We compute the minimum direct gaps of 13 crystals of space group Amm2 that contain oxygen with TPSS, using VASP 6.6.1, and collect the results in the table. The structures come from a prior relaxation with PBEsol. The mean atomic mass does not come from the calculations but follows from the formula.

```
crystal,mean atomic mass (u),minimum direct gap (eV)
HfTiPb2O6,74,2.32
TiSnPb2O6,68,2.27
MgPbO2,66,1.25
ZrTiPb2O6,65,2.76
BaZr2PbO6,62,3.46
CaZr2PbO6,53,3.46
ZrHf2TiO8,52,2.95
Ba2ZrTiO6,51,3.21
MgZnCd2O4,47,0.47
Zn3CdO4,47,0.41
Ba2SrTi3O9,43,2.36
Sr2ZrTiO6,41,3.24
Ca2ZrTiO6,32,3.46
```

In this table, the minimum direct gap and the mean atomic mass show no clear relation. Along the series Ca2ZrTiO6 3.46 eV, Sr2ZrTiO6 3.24 eV, Ba2ZrTiO6 3.21 eV, the minimum direct gap falls at each step down the group. Whether all of these crystals can be made lies beyond what such calculations show, and some are known only on paper.